## Computed lattice parameter a, maximum zone-centre phonon frequency without LO shift and Fermi velocity for crystals of the CsCl type

For 9 crystals of the CsCl type, the table gives the lattice parameter a, maximum zone-centre phonon frequency without LO shift and Fermi velocity obtained from PBEsol calculations in Quantum ESPRESSO. From the formula alone follows the mean atomic mass, which is therefore not a calculated quantity.

| crystal | a (Å) | max. phonon at Γ, no LO shift (cm⁻¹) | mean atomic mass (u) | mean Fermi velocity (×10⁵ m/s) |
|---|---|---|---|---|
| InSb | 3.73 | 86 | 118.29 | 11.27 |
| YAg | 3.58 | 125 | 98.39 | 5.49 |
| YIr | 3.38 | 149 | 140.56 | 4.67 |
| YZn | 3.52 | 150 | 77.14 | 2.92 |
| AuIr | 3.14 | 179 | 194.59 | 3.74 |
| TiRh | 3.07 | 194 | 75.39 | 3.55 |
| ZnPd | 3.01 | 202 | 85.90 | 6.63 |
| WSi | 3.03 | 285 | 105.96 | 4.61 |
| VCr | 2.88 | 324 | 51.47 | 4.79 |

The maximum zone-centre phonon frequency without LO shift and the lattice parameter a tend to move in opposite directions: crystals with a higher maximum zone-centre phonon frequency without LO shift mostly show a smaller lattice parameter a. With a maximum zone-centre phonon frequency without LO shift of 150 cm⁻¹, YZn exceeds YIr (149 cm⁻¹) in this respect, yet the lattice parameter a of YZn, 3.52 Å, is larger than that of YIr, 3.38 Å. Of all entries, InSb shows the largest lattice parameter a and VCr the smallest, with 3.73 Å and 2.88 Å respectively.